For 8 crystals of the ReO3 type we ran MACE-MPA-0 calculations in MACE. The table shows the resulting density and mean nearest-neighbour distance.

| crystal | density (g/cm³) | mean nearest-neighbour distance (Å) |
|---|---|---|
| Ag3P | 5.29 | 2.406 |
| ScCl3 | 1.99 | 2.507 |
| Cu3P | 4.42 | 2.183 |
| AlF3 | 2.89 | 1.821 |
| LuF3 | 5.02 | 2.124 |
| ScBr3 | 3.10 | 2.671 |
| MoO3 | 4.19 | 1.925 |
| InF3 | 3.83 | 2.103 |

Sorting by mean nearest-neighbour distance does not bring any clear order into density for this set.